**Band gap and effective hole mass of crystals of space group Cm**

We run LDA calculations in PySCF on 7 crystals of space group Cm and collect their band gap and effective hole mass in the table below. Before these calculations, we relax the crystal structures with a different method, PBE+D3(BJ).

| crystal | band gap (eV) | hole mass (mₑ) |
|---|---|---|
| Bi2Sb2Te3S3 | 0.35 | 0.188 |
| As2Se2S | 0.62 | 0.323 |
| In3SbSe4S2 | 0.33 | 0.500 |
| Sn3Se2S4 | 0.71 | 0.685 |
| WMoSeS3 | 0.80 | 0.690 |
| W2MoSe3S3 | 0.84 | 0.723 |
| WMoTe4 | 0.70 | 1.215 |

If we scan the effective hole mass column, WMoTe4 comes out on top and Bi2Sb2Te3S3 ends up at the bottom. Band gap and effective hole mass tend to move together here: a larger band gap usually comes with a larger effective hole mass. WMoSeS3 breaks this: its band gap is 0.80 eV against 0.70 eV for WMoTe4, so it has the larger band gap, yet its effective hole mass of 0.690 mₑ is smaller than the 1.215 mₑ of WMoTe4. With 0.71 eV for Sn3Se2S4 and 0.70 eV for WMoTe4, the band gap barely differs, yet we get 0.685 mₑ and 1.215 mₑ for the effective hole mass.